Using PBEsol in CP2K 2026.2, we calculated the net spin moments per atom of 12 crystals of three elements, and the results are listed below. Mean atomic mass needs no calculation of the crystal. It is fixed by the formula.

| crystal | structure | mean atomic mass (u) | net moment per atom (μB) |
|---|---|---|---|
| LuMnHg2 | P4/mmm | 157.8 | 0.000 |
| CrMoSb4 | P2/m | 105.8 | 0.000 |
| Cs2OsBr6 | Fm-3m | 103.9 | 0.222 |
| MnCrTe2 | Pmma | 90.5 | 1.932 |
| TiCo2Sn | Heusler | 71.1 | 0.495 |
| Mn3Zn4Mo | P4/mmm | 65.3 | 1.182 |
| LaTiO3 | P3m1 | 47.0 | 0.198 |
| Ti3WO8 | C222 | 38.0 | 0.105 |
| Rb2MnF6 | Fm-3m | 37.8 | 0.333 |
| TiCrN2 | P2/m | 32.0 | 0.547 |
| Fe2PO5 | I4_1/amd | 27.8 | 0.000 |
| Ti4H7F | P-43m | 18.1 | 0.129 |

Of the crystals listed, 4 contain manganese. Their mean net spin moment per atom is 0.862 μB, while the others have a mean of 0.212 μB. In this table, net spin moment per atom and mean atomic mass show no clear relation to each other.